Degree of spin polarisation near the Fermi level, net spin moment per atom and density of states near the Fermi level of crystals of four elements

The table lists the degree of spin polarisation near the Fermi level, net spin moment per atom and density of states near the Fermi level of 12 crystals of four elements, calculated with LDA in SIESTA 5.4.2. The structures used in these calculations had previously been relaxed with PBEsol.

```
crystal      structure  degree of spin polarisation (%)  net moment per atom (μB)  DOS within 0.2 eV of the Fermi level (states/eV per atom)
Mg2TaFeO6        Fm-3m                            96.91                      0.10                                                       0.33
BaHfCoO4          I4mm                            69.24                      0.21                                                       0.38
Ca2MnNiO6       P4/mmm                            58.70                      0.23                                                       0.75
HfCrNO             R3m                            94.18                      0.25                                                       0.43
Sr2MnCoO6       P4/mmm                            11.12                      0.49                                                       0.65
Co3Ni2IrRu2       Pmmm                            12.59                      0.59                                                       1.39
MnNi2Pd2Pt3       Cmmm                            17.66                      0.63                                                       1.44
Mn2CoIrGe2       P-6m2                             3.69                      0.95                                                       0.74
MnFeNi5Pt         Immm                            26.97                      1.17                                                       0.84
MnFeCo5Pt         Pmmm                            20.99                      1.20                                                       1.82
MnCoNiPd          Pmmm                             0.72                      1.29                                                       1.43
Fe5Co3NiPt        P4mm                            58.72                      1.92                                                       0.93
```

The highest density of states near the Fermi level in the table is found for MnFeCo5Pt, with 1.82 states/eV per atom. The lowest density of states near the Fermi level is that of Mg2TaFeO6, with 0.33 states/eV per atom. A larger net spin moment per atom is mostly accompanied by a higher density of states near the Fermi level in this table. Fe5Co3NiPt and MnNi2Pd2Pt3 do not follow this trend. Fe5Co3NiPt has the larger net spin moment per atom (1.92 μB against 0.63 μB), but its density of states near the Fermi level is lower (0.93 states/eV per atom against 1.44 states/eV per atom).